**Computed maximum gap near the Fermi level and distance to the site's neighbours for point defects in crystals that contain zinc**

For this sheet I ran r2SCAN calculations in the unnamed code on 8 point defects in crystals that contain zinc. The table gives the resulting maximum gap near the Fermi level and distance to the site's neighbours.

```
crystal,crystal structure,defect,max. gap near the Fermi level (eV),mean distance to neighbours (Å)
MgZnO2,C2/m,"Ga-doped, cell of 24 atoms",2.275,2.0857
Mg2Zn3O5,Imm2,"In-doped, cell of 30 atoms",1.585,2.1020
MgZn3Cd2O6,C2,25% Sb,1.185,2.1271
Zn5HgSeS5,P3m1,"P-doped, cell of 48 atoms",1.397,2.3101
ZnCu2GeS4,Pmn2_1,"In-doped, cell of 32 atoms",0.904,2.4508
ZnSnP2,I-42d,"Pb-doped, cell of 40 atoms",1.056,2.6029
ZnCd2Te3,Imm2,"Ga-doped, cell of 30 atoms",0.990,2.7945
Mg2Zn2Hg3Te7,Cm,"In-doped, cell of 28 atoms",0.686,2.8969
```

The maximum gap near the Fermi level is largest for Ga-doped MgZnO2, with 2.275 eV, and smallest for In-doped Mg2Zn2Hg3Te7, with 0.686 eV. Crystals with a larger distance to the site's neighbours mostly have a smaller maximum gap near the Fermi level.

One counterexample is P-doped Zn5HgSeS5 compared with MgZn3Cd2O6 with 25% Sb. Its distance to the site's neighbours is larger (2.3101 Å versus 2.1271 Å), while its maximum gap near the Fermi level is larger (1.397 eV versus 1.185 eV). For Ga-doped MgZnO2 the distance to the site's neighbours is 2.0857 Å, for In-doped Mg2Zn3O5 it is 2.1020 Å, nearly the same value. The maximum gap near the Fermi level, in contrast, is 2.275 eV for Ga-doped MgZnO2 and 1.585 eV for In-doped Mg2Zn3O5.